## Table of lattice parameter a and density, crystals of space group P6_3/mmc

All values below are calculated results, not measurements: lattice parameter a and density of 7 crystals of space group P6_3/mmc, obtained with GAM using VASP.

| crystal | a (Å) | density (g/cm³) |
|---|---|---|
| AlCuS2 | 3.580 | 3.373 |
| CaCuSb | 4.587 | 5.118 |
| AlAgO2 | 2.941 | 5.915 |
| SrRhAs | 4.258 | 6.061 |
| In | 3.382 | 6.931 |
| SrPtAs | 4.341 | 7.912 |
| SrIrAs | 4.218 | 8.114 |

Density ranges from 3.373 g/cm³ for AlCuS2 to 8.114 g/cm³ for SrIrAs. There is no discernible trend of lattice parameter a with density among these entries. Mean density: 7.362 g/cm³ for the 3 crystals that contain arsenic, 5.334 g/cm³ for the remaining ones.